# Values of effective electron mass and band gap in a set of crystals of space group P-4m2

We calculated the effective electron mass and band gap of 14 crystals of space group P-4m2 with PBEsol, using GPAW 26.7.0, and list them in the following table. The mean atomic mass is not a calculated result but follows from the chemical formula.

| crystal | mean atomic mass (u) | electron mass (mₑ) | band gap (eV) |
|---|---|---|---|
| Cs3RbAg2Bi2F12 | 67 | 0.7 | 2.5 |
| ZrHfGe2O8 | 45 | 0.6 | 2.9 |
| KTiCuN2 | 36 | 0.5 | 1.0 |
| AlBN2 | 16 | 0.4 | 2.9 |
| HfSi3C4 | 39 | 0.4 | 0.5 |
| CdPbS2 | 96 | 0.3 | 1.0 |
| HfSiO4 | 45 | 0.3 | 2.1 |
| ScInN2 | 47 | 0.3 | 1.2 |
| Na3Ag3I2O2 | 68 | 0.2 | 0.4 |
| Zr3HfS8 | 59 | 0.1 | 0.7 |
| LiIn3P2Te2 | 84 | 0.1 | 0.7 |
| NaIn3P2Te2 | 86 | 0.1 | 0.3 |
| Rb2Ge2Br3Cl3 | 66 | 0.1 | 0.3 |
| AlGa2As3 | 65 | 0.1 | 0.8 |

Crystals with a larger band gap tend to have a larger effective electron mass as well. The trend does not hold for AlGa2As3 and HfSi3C4, among others: AlGa2As3 has the larger band gap of the two (0.8 eV against 0.5 eV) but a smaller effective electron mass (0.1 mₑ against 0.4 mₑ). The comparison of HfSiO4 with KTiCuN2 also runs against the tendency. HfSiO4 has a larger band gap, 2.1 eV compared with 1.0 eV, while its effective electron mass, 0.3 mₑ, is smaller than that of KTiCuN2, 0.5 mₑ. With PBEsol, calculated band gaps usually fall short of measurement.